### The electronic permittivity, static permittivity, formation energy and effective hole mass of crystals of space group R-3m from calculation

Every value in the table below is a calculated one: VASP 6.6.1 was used with PBEsol to obtain the electronic permittivity, static permittivity, formation energy and effective hole mass of 16 crystals of space group R-3m.

| crystal | electronic relative permittivity | static relative permittivity | formation energy (eV/atom) | hole mass (mₑ) |
|---|---|---|---|---|
| KN3 | 2.2 | 4.46 | -0.245 | 2.206 |
| B6P | 7.6 | 7.93 | -0.289 | 0.718 |
| Sn2SO3 | 4.7 | 9.17 | -1.286 | 1.643 |
| ScZn2Al3O8 | 3.8 | 10.80 | -2.769 | 1.317 |
| Cs2O | 4.7 | 11.66 | -1.089 | 2.312 |
| LaAgO2 | 4.9 | 11.78 | -2.245 | 1.257 |
| YOF | 3.5 | 12.84 | -3.977 | 2.622 |
| CsLaTe2 | 6.3 | 12.85 | -1.462 | 0.463 |
| NaLuS2 | 5.5 | 13.26 | -1.848 | 0.477 |
| ScAgO2 | 6.1 | 13.30 | -2.348 | 0.627 |
| CsScSe2 | 7.0 | 15.89 | -1.597 | 0.369 |
| CaPbS2 | 7.7 | 26.30 | -1.356 | 0.309 |
| Zr3Si3N8 | 8.9 | 31.16 | -1.142 | 0.631 |
| ScAlIn2N4 | 8.4 | 38.14 | -0.694 | 0.570 |
| ScGaN2 | 9.0 | 46.10 | -1.104 | 0.644 |
| HfZnN2 | 9.2 | 68.43 | -1.041 | 0.582 |

The effective hole mass is largest for YOF (2.622 mₑ) and smallest for CaPbS2 (0.309 mₑ). The electronic permittivity runs against the effective hole mass here. In most pairs of crystals, the one with the larger effective hole mass has the lower electronic permittivity. Look at ScGaN2 and CsLaTe2 to see that the rule is not strict: ScGaN2 has a larger effective hole mass (0.644 mₑ against 0.463 mₑ), but a higher electronic permittivity (9.0 against 6.3). A similar effective hole mass does not guarantee a similar electronic permittivity. ScAgO2 has 0.627 mₑ and Zr3Si3N8 has 0.631 mₑ, yet their electronic permittivity values are 6.1 and 8.9. Taking the mean effective hole mass of the 6 crystals that contain oxygen gives 1.630 mₑ, and the same mean for all the others gives 0.697 mₑ.